**Maximum shift of a host atom and gap between filled and empty levels for a set of point defects in crystals that contain aluminium**

Listed here are 11 point defects in crystals that contain aluminium together with their maximum shift of a host atom and gap between filled and empty levels, each obtained from an r2SCAN calculation in VASP 6.6.1.

```
crystal,crystal structure,defect,max. shift of a host atom (Å),gap between filled and empty levels (eV)
Al2GaIn3Sb6,P3m1,"In-on-Sb antisite (next to 4 Al), cell of 36 atoms",0.08,0.000
AlGa2As3,Cmc2_1,"Ga vacancy (site 1 of 2), cell of 23 atoms",0.18,0.000
AlGaAsP,R3m,"As-on-Al antisite, cell of 28 atoms",0.19,0.488
AlGaB2N4,Amm2,"N vacancy (next to 2 Al and 2 B), cell of 31 atoms",0.24,0.978
Al3GaP4,Cm,"P vacancy (site 2 of 4), cell of 31 atoms",0.26,0.483
AlIn2N3,P3m1,"In vacancy (site 1 of 2), cell of 23 atoms",0.30,0.110
Al6P5N,P31m,"P vacancy (site 1 of 2), cell of 35 atoms",0.36,0.000
Al2GaInN4,P-42m,"N interstitial, cell of 33 atoms",0.68,1.330
AlGa4As5,Cm,"As vacancy (site 3 of 5), cell of 29 atoms",0.70,0.000
Al2GaInO6,Cm,"F interstitial, cell of 31 atoms",0.91,0.729
AlGaSbAs,R3m,"Al interstitial, cell of 29 atoms",2.44,0.000
```

No clear connection between the maximum shift of a host atom and the gap between filled and empty levels can be seen among these crystals.